## The net spin moment per atom and formation energy of crystals of space group R-3m from calculation

For 8 crystals of space group R-3m, the net spin moment per atom and formation energy listed in the table are results of calculations carried out with VASP at the PBEsol level.

```
crystal    net moment per atom (μB)  formation energy (eV/atom)
Al2Fe3Mo3                       0.2                      -0.077
Li2Cr3SO8                       0.6                      -1.779
Ni3Pt                           0.6                       0.037
Mn6GaInC2                       0.8                      -0.115
Th2Co17                         1.2                      -0.110
LiVSe2                          0.5                      -0.879
BaCuCl2F2                       0.2                      -1.699
CoCuW4                          0.2                       0.923
```

The net spin moments per atom do not follow the formation energies in any recognisable way across these crystals.

These calculations leave open whether each of the crystals can be made, and several of them have so far existed only on paper.